For 9 crystals of the CsCl type, shear modulus, elastic constant C44, transverse speed of sound and lattice parameter a were calculated with PBE using GPAW 26.7.0. The results are tabulated below.

```
crystal,shear modulus (GPa),C44 (GPa),transverse speed of sound (km/s),a (Å)
AlNi,71,117.8,3.482,2.90
ScRu,54,43.7,2.719,3.21
ScCd,33,58.1,2.372,3.54
YAu,33,34.0,1.809,3.60
LuAg,32,40.6,1.746,3.57
InPd,28,44.5,1.654,3.30
YAg,27,34.2,2.013,3.64
YMg,22,39.2,2.507,3.80
RbCl,9,5.3,1.664,3.99
```

In most cases, the lattice parameter a decreases as the shear modulus increases. YAu departs from this. Its shear modulus is higher than that of InPd (33 GPa against 28 GPa), yet its lattice parameter a is larger (3.60 Å against 3.30 Å). The largest lattice parameter a is found for RbCl and the smallest lattice parameter a for AlNi, at 3.99 Å and 2.90 Å.